**Calculated maximum gap near the Fermi level and distance to the site's neighbours of arsenic-doped crystals**

We look at the maximum gap near the Fermi level and distance to the site's neighbours of 11 arsenic-doped crystals. The numbers are calculated, not measured. The method is r2SCAN, and the program is the unnamed code.

```
crystal    crystal structure                             defect  max. gap near the Fermi level (eV)  mean distance to neighbours (Å)
AgInTe2                I-42d         As-doped, cell of 32 atoms                                0.50                            2.579
GaN              zinc blende         As-doped, cell of 32 atoms                                1.36                            2.117
Pb3O4                   Pbam         As-doped, cell of 28 atoms                                0.33                            1.881
AlGaCu2S4              I-42m         As-doped, cell of 32 atoms                                0.95                            2.357
NbAu3Te4               P-43m         As-doped, cell of 32 atoms                                1.06                            2.520
HfSe2                      –  As-doped, sheet, cell of 48 atoms                                0.91                            2.624
Ga5InP6                   Cm         As-doped, cell of 24 atoms                                1.63                            2.468
PbSbS2Br                C2/m         As-doped, cell of 30 atoms                                0.97                            2.841
WMoTe4                     –  As-doped, sheet, cell of 36 atoms                                1.11                            2.561
Bi2O3                   P31c         As-doped, cell of 40 atoms                                2.05                            1.805
Mg2Cd3Se5              I-4m2         As-doped, cell of 50 atoms                                1.59                            2.593
```

The largest distance to the site's neighbours in the table is that of As-doped PbSbS2Br. The smallest is that of As-doped Bi2O3. There is no clear tendency linking the distance to the site's neighbours to the maximum gap near the Fermi level here. As-doped AgInTe2 and As-doped Mg2Cd3Se5 have nearly the same distance to the site's neighbours: 2.579 Å and 2.593 Å. Their maximum gap near the Fermi level differs clearly: 0.50 eV against 1.59 eV.